**Mean nearest-neighbour distance, Young's modulus, bulk modulus and density across crystals of four elements**

The table lists mean nearest-neighbour distance, Young's modulus, bulk modulus and density for 10 crystals of four elements, all computed with MACE-MPA-0 in MACE.

<table>
<tr><th>crystal</th><th>mean nearest-neighbour distance (Å)</th><th>Young's modulus (GPa)</th><th>bulk modulus (GPa)</th><th>density (g/cm³)</th></tr>
<tr><td>Ba3SrBiSb (Pmmm)</td><td>3.5997</td><td>31</td><td>22</td><td>5.3</td></tr>
<tr><td>Sn4Te2SeS (C2/m)</td><td>3.0284</td><td>52</td><td>43</td><td>5.9</td></tr>
<tr><td>AlGa2In3Sb6 (P3m1)</td><td>2.7389</td><td>54</td><td>44</td><td>5.2</td></tr>
<tr><td>La2LuYO6 (Pm)</td><td>2.2889</td><td>85</td><td>86</td><td>7.0</td></tr>
<tr><td>YInGe2O7 (C2)</td><td>1.8491</td><td>116</td><td>120</td><td>5.0</td></tr>
<tr><td>Ba3ZrTi2O9 (P-3m1)</td><td>2.1859</td><td>233</td><td>157</td><td>5.9</td></tr>
<tr><td>LiTa2AgO6 (R32)</td><td>2.0515</td><td>207</td><td>158</td><td>8.1</td></tr>
<tr><td>KSrNb2O6 (P4/mmm)</td><td>2.1992</td><td>216</td><td>162</td><td>5.0</td></tr>
<tr><td>CrNiPdPt (P2/m)</td><td>2.6666</td><td>194</td><td>169</td><td>12.1</td></tr>
<tr><td>AlGaB2N4 (Cm)</td><td>1.6735</td><td>328</td><td>225</td><td>4.3</td></tr>
</table>

AlGaB2N4 has the highest Young's modulus (328 GPa), Ba3SrBiSb the lowest (31 GPa). Crystals with a higher bulk modulus mostly have a higher Young's modulus too. CrNiPdPt and Ba3ZrTi2O9 go against this: CrNiPdPt has the higher bulk modulus (169 GPa vs 157 GPa), yet its Young's modulus is lower (194 GPa vs 233 GPa).